### Calculated defect formation energy, outward shift of the neighbours and maximum shift of a host atom of oxygen vacancies

The table reports defect formation energy, outward shift of the neighbours and maximum shift of a host atom for 8 oxygen vacancies. These values were not measured but calculated, with SevenNet-l3i5 in SevenNet.

\begin{tabular}{lrrrrr}
\hline
crystal & crystal structure & defect & defect formation energy (eV) & mean outward shift of neighbours (Å) & max. shift of a host atom (Å) \\
\hline
ZrHfTi2O8 & Pmm2 & O vacancy (site 5 of 8), cell of 23 atoms & 6.1 & 0.071 & 0.14 \\
MgZnCdO3 & P-3m1 & O vacancy (next to 6 Mg), cell of 47 atoms & 5.5 & 0.138 & 0.14 \\
Al2O3 & C2/m & O vacancy (site 2 of 3), cell of 29 atoms & 1.7 & -0.106 & 0.19 \\
MgZn5O6 & R3 & O vacancy (site 4 of 4), cell of 23 atoms & 4.5 & -0.166 & 0.22 \\
Ga4GeO8 & C2/m & O vacancy (next to 1 Ga and 2 Ge), cell of 25 atoms & 4.2 & -0.100 & 0.33 \\
Al3GaO6 & R3 & O vacancy (site 1 of 2), cell of 39 atoms & 5.8 & -0.057 & 0.60 \\
SiGeSn2O8 & Cmm2 & O vacancy (site 3 of 4), cell of 23 atoms & 4.0 & -0.185 & 0.66 \\
CsLiH4SO5 & Cm & O vacancy (site 3 of 4), cell of 23 atoms & 3.7 & -0.785 & 0.96 \\
\hline
\end{tabular}

The largest outward shift of the neighbours in the table is found for the O vacancy in MgZnCdO3 (0.138 Å), and the smallest outward shift of the neighbours for the O vacancy in CsLiH4SO5 (-0.785 Å). Across the table, a larger maximum shift of a host atom mostly coincides with a smaller outward shift of the neighbours. The tendency does not hold for the O vacancy in Al3GaO6 and the O vacancy in Al2O3. With a maximum shift of a host atom of 0.60 Å, the O vacancy in Al3GaO6 exceeds the O vacancy in Al2O3 (0.19 Å), but its outward shift of the neighbours, -0.057 Å, is larger than that of the O vacancy in Al2O3, -0.106 Å. Only neutral defects are considered, with energies referred to the pure elements as the source and sink of atoms.